**Calculated minimum direct gap and ionisation energy for a set of films with (100) faces**

The table below lists the minimum direct gap and ionisation energy of 14 films with (100) faces. All values were calculated with LDA in GPAW. The atomic positions and cell shapes were taken from earlier relaxations carried out with PBE.

| crystal | crystal structure | film | minimum direct gap (eV) | ionisation energy (eV) |
|---|---|---|---|---|
| Na2MgZnSb2(100) | – | 9 Å, Mg at the surface | 0.269 | 3.668 |
| Si3Pb2C5(100) | C2 | 15.0 Å | 0.986 | 4.357 |
| Ga3BiAs2(100) | I-4m2 | 8.5 Å | 0.188 | 4.541 |
| LiP5(100) | Pna2_1 | 15.7 Å | 0.779 | 4.732 |
| TaIrSi2(100) | Pmn2_1 | 4.1 Å | 0.296 | 5.035 |
| Ga4In2SbAsP4(100) | – | 8 Å, Sb at the surface | 1.237 | 5.075 |
| GaIn2AsP2(100) | Imm2 | 6.2 Å | 0.946 | 5.350 |
| Sr3Cd3Ge3Te8Se4(100) | – | 13 Å, Se at the surface | 0.667 | 5.597 |
| InAuAsCl(100) | Pmn2_1 | 8.1 Å | 0.753 | 5.773 |
| Al5P4N(100) | Imm2 | 7.5 Å | 1.524 | 5.816 |
| ZrHfO4(100) | Pmmn | 7.2 Å | 3.552 | 6.314 |
| LiAgF2(100) | Pmn2_1 | 9.4 Å | 1.502 | 6.330 |
| HfTiO4(100) | I-4m2 | 7.8 Å | 3.196 | 7.215 |
| Ga2O3(100) | C2/m | 18.2 Å | 1.892 | 7.393 |

The values of the ionisation energy span the interval between 3.668 eV, found for Na2MgZnSb2(100), and 7.393 eV, found for Ga2O3(100). The minimum direct gap and the ionisation energy vary largely in the same direction: a larger minimum direct gap usually coincides with a higher ionisation energy.

Si3Pb2C5(100) and Sr3Cd3Ge3Te8Se4(100) do not follow the tendency. The minimum direct gap is 0.986 eV for Si3Pb2C5(100) and 0.667 eV for Sr3Cd3Ge3Te8Se4(100), so larger for Si3Pb2C5(100), while the ionisation energy of Si3Pb2C5(100) (4.357 eV) is lower than that of Sr3Cd3Ge3Te8Se4(100) (5.597 eV). A further exception is found for Ga4In2SbAsP4(100) and InAuAsCl(100): Ga4In2SbAsP4(100) has the larger minimum direct gap of the two (1.237 eV against 0.753 eV), yet its ionisation energy of 5.075 eV is lower than that of InAuAsCl(100) (5.773 eV). On average, the ionisation energy is 6.974 eV for the 3 crystals that contain oxygen and 5.116 eV for the others.